**Calculated density of states near the Fermi level and Fermi velocity for crystals that contain silver**

For this report, 9 crystals that contain silver were studied. Their density of states near the Fermi level and Fermi velocity, as calculated with LDA in FLEUR, are shown in the table. The crystal structures used here had been relaxed beforehand with a different method, PBEsol. The column with the mean atomic mass follows from the formula alone and is not a calculated result.

| crystal | DOS within 0.2 eV of the Fermi level (states/eV per atom) | mean atomic mass (u) | mean Fermi velocity (×10⁵ m/s) |
|---|---|---|---|
| Al2CuAg (P3m1) | 0.276 | 56 | 8.50 |
| AgAu (P4/mmm) | 0.293 | 152 | 12.02 |
| InAg (Imma) | 0.325 | 111 | 10.56 |
| Hf2Ag (I4/mmm) | 0.429 | 155 | 4.74 |
| HfTiAg (I4mm) | 0.523 | 111 | 3.98 |
| Zr2Ag (I4/mmm) | 0.637 | 97 | 4.15 |
| TiAlCuAg (P4mm) | 0.719 | 62 | 3.73 |
| CuAg2Ru (P3m1) | 0.812 | 95 | 4.03 |
| AgMo3 (P4/mmm) | 0.928 | 99 | 3.48 |

When the crystals are compared, those with a higher Fermi velocity usually show a lower density of states near the Fermi level, though there may be exceptions. An exception is AgAu: its Fermi velocity is higher than that of Al2CuAg (12.02 ×10⁵ m/s against 8.50 ×10⁵ m/s), yet its density of states near the Fermi level is higher (0.293 states/eV per atom against 0.276 states/eV per atom).